I calculated the effective hole mass and minimum direct gap of 17 crystals of space group R32 with PBE. The program used was VASP 6.6.1. The results are collected in the table.

```
crystal      hole mass (mₑ)  minimum direct gap (eV)
InPO3                  1.18                      1.2
TiAl2PbO6              1.79                      1.2
ZrIn2SnO6              1.86                      1.6
BaTiAl2O6              1.04                      1.7
Sc2ZrPbO6              3.41                      2.5
LuAl2BiO6              1.22                      2.6
CaZrIn2O6              1.59                      2.7
YAl2BiO6               1.28                      2.7
LuGaO3                 2.02                      2.9
SrSc2HfO6              0.84                      2.9
CaSc2HfO6              0.78                      2.9
YSc2AlO6               0.80                      3.4
LaSc2AlO6              1.47                      3.7
MgHfAl2O6              0.80                      3.8
RbZn2BBr2O3            2.14                      3.8
LuScAl2O6              0.88                      4.0
LaY3B4O12              1.89                      4.1
```

In effective hole mass, ZrIn2SnO6 and LaY3B4O12 are very close, at 1.86 mₑ and 1.89 mₑ. In minimum direct gap, they are far apart, at 1.6 eV and 4.1 eV. In this table, the effective hole mass and the minimum direct gap are not clearly related. The mean minimum direct gap differs between two groups. It is 1.8 eV for the 3 crystals that contain indium. It is 3.0 eV for the others.